# Crystals of space group P2_1/m: volume per atom and formation energy

Calculations with PET-MAD-S 1.6 in UPET give the volume per atom and formation energy of the 11 crystals of space group P2_1/m shown in the table.

| crystal | volume per atom (Å³) | formation energy (eV/atom) |
|---|---|---|
| ZrHfTiN3 | 11.1 | -1.9416 |
| ZrHfSi2 | 17.3 | -0.9230 |
| Ta2Se3 | 20.4 | -0.8691 |
| Al6Se7 | 21.3 | -0.7409 |
| ZrTaSi2 | 16.2 | -0.7278 |
| HfTiGe2 | 17.2 | -0.6445 |
| HfTiSi4 | 15.2 | -0.5365 |
| NbMoAs2 | 17.2 | -0.4963 |
| NbWSi4 | 13.9 | -0.3774 |
| TiMo | 16.1 | -0.1268 |
| Si4Ge3Sn | 22.8 | 0.0578 |

Within this set, the volume per atom does not follow the formation energy in any clear way. Compare Al6Se7 and ZrTaSi2. Their formation energies are close (-0.7409 eV/atom and -0.7278 eV/atom), while their volumes per atom are not (21.3 Å³ and 16.2 Å³).